**Results for crystals that contain tellurium: density, formation energy and volume per atom**

We calculated the density, formation energy and volume per atom of 11 crystals that contain tellurium with MACE-MPA-0, running MACE 0.3.16, and the values are set out in the table below.

| crystal | structure | density (g/cm³) | formation energy (eV/atom) | volume per atom (Å³) |
|---|---|---|---|---|
| Mg2Zn3Te5 | R3m | 4.6 | -0.6496 | 31.70 |
| Zn2PbTe2Se | Cm | 5.8 | -0.4244 | 32.05 |
| In2TeSe | Fmmm | 5.7 | -0.3781 | 32.01 |
| Mg5Te4Se | R3m | 3.6 | -0.9598 | 32.73 |
| Ge4TeS3 | Pm-3m | 4.8 | -0.1199 | 22.06 |
| Zn2TeSe | P-4m2 | 5.2 | -0.5849 | 26.75 |
| Fe2SbTe | P-6m2 | 8.5 | 0.0297 | 17.67 |
| Mg6TeSeO12 | R-3 | 4.1 | -2.1854 | 11.03 |
| LuTlTeSe | R3m | 7.7 | -1.1971 | 31.51 |
| Pb4Te2SeS | Pm | 7.6 | -0.4676 | 32.72 |
| Cd3Te2Se | P-6m2 | 6.8 | -0.3138 | 27.37 |

The values of the volume per atom spanned the range between Mg6TeSeO12, with 11.03 Å³, and Mg5Te4Se, with 32.73 Å³. Across these crystals, the formation energy did not follow the volume per atom in any recognisable way.